The table below lists the mean nearest-neighbour distance and density of 10 crystals of two elements, calculated with PBEsol in VASP. The mean atomic mass requires no calculation, since it is determined by the formula alone.

```
crystal            mean nearest-neighbour distance (Å)  density (g/cm³)  mean atomic mass (u)
MgBe (Pmma)                                      2.533             1.89                  16.7
ZnO (P4_2/mmc)                                   2.004             5.67                  40.7
Al5Cd2 (I4/mmm)                                  2.875             4.77                  51.4
SnS2 (Pa-3)                                      2.578             4.86                  60.9
CuRu (R-3m)                                      2.611            10.86                  82.3
EuZn3 (Fm-3m)                                    2.868             7.96                  87.0
TaC (zinc blende)                                2.076            11.63                  96.5
CaPt (P2_13)                                     2.900             9.35                 117.6
InI (zinc blende)                                3.333             3.52                 120.9
AuSn2 (fluorite)                                 2.892             9.69                 144.8
```

With 3.333 Å, the mean nearest-neighbour distance of InI is the largest in the table. That of ZnO, 2.004 Å, is the smallest. For most pairs of crystals, the one with the higher mean atomic mass also has the larger mean nearest-neighbour distance. The trend does not hold for TaC and Al5Cd2. Although the mean atomic mass of TaC is higher, at 96.5 u compared with 51.4 u, its mean nearest-neighbour distance is smaller: 2.076 Å against 2.875 Å.